Crystals of space group Cm compared by band gap and effective hole mass

Below are 20 crystals of space group Cm. The band gap and effective hole mass shown for them are PBE results from VASP. The geometries were fixed in advance. They had been relaxed with PBEsol. The mean atomic mass is the exception among the columns. It follows from the formula alone.

\begin{tabular}{lrrr}
\hline
crystal & band gap (eV) & mean atomic mass (u) & hole mass (mₑ) \\
\hline
Ge5Te4S & 0.5 & 90.6 & 0.1 \\
Zn2CdHgTe4 & 0.5 & 119.3 & 0.1 \\
AlGa7As5P3 & 1.0 & 61.4 & 0.2 \\
Si3Ge & 0.5 & 39.2 & 0.2 \\
GaInN2 & 0.5 & 53.1 & 0.2 \\
Al4SbAs2P & 0.9 & 51.3 & 0.2 \\
CdHgSn2Te4 & 0.4 & 132.6 & 0.2 \\
Zn3Cd3TeSe3S2 & 0.9 & 80.2 & 0.3 \\
InBN2 & 0.9 & 38.4 & 0.4 \\
ZrSiC2 & 0.5 & 35.8 & 0.5 \\
Y2Sc3InN6 & 0.7 & 42.6 & 0.5 \\
Y4Sc2GaInN8 & 0.8 & 46.4 & 0.6 \\
YSc3GaInN6 & 1.1 & 41.0 & 0.6 \\
Sc3Ga2InN6 & 1.3 & 39.4 & 0.7 \\
KLi3Tl2I3Br3 & 2.6 & 90.8 & 0.9 \\
K2Li3TlI3Br3 & 3.4 & 77.0 & 0.9 \\
HfSiC2 & 0.8 & 57.6 & 1.1 \\
NaLi3S6 & 1.0 & 23.6 & 1.6 \\
GaInO3 & 1.3 & 46.5 & 1.9 \\
TaVAl2O8 & 2.3 & 34.5 & 3.3 \\
\hline
\end{tabular}

Take the 4 crystals that contain tellurium as one group. Their effective hole mass averages 0.2 mₑ. Everything else averages 0.9 mₑ. Put the band gap next to the effective hole mass. Where the band gap is larger, the effective hole mass is mostly larger as well. Not every pair follows this. For AlGa7As5P3, the band gap is 1.0 eV, above the 0.5 eV of ZrSiC2. But the effective hole mass of AlGa7As5P3 is 0.2 mₑ, which is smaller than the 0.5 mₑ of ZrSiC2.